For 6 elemental crystals, the volume per atom and density were calculated at the PW91 level using ABINIT. The results are collected in the following table.

| crystal | structure | volume per atom (Å³) | density (g/cm³) |
|---|---|---|---|
| Cu | I4/mmm | 12.0 | 8.8 |
| Sb | hcp | 27.5 | 7.3 |
| Zr | hcp | 23.3 | 6.5 |
| Al | fcc | 16.6 | 2.7 |
| Pb | hcp | 31.8 | 10.8 |
| Au | hcp | 18.1 | 18.1 |

No clear trend connects the density with the volume per atom for these crystals. To obtain the density in g/cm³, divide the mean atomic mass in u by the volume per atom in Å³ and multiply by 1.6605. The highest density in the table belongs to Au, with 18.1 g/cm³. The lowest belongs to Al, with 2.7 g/cm³.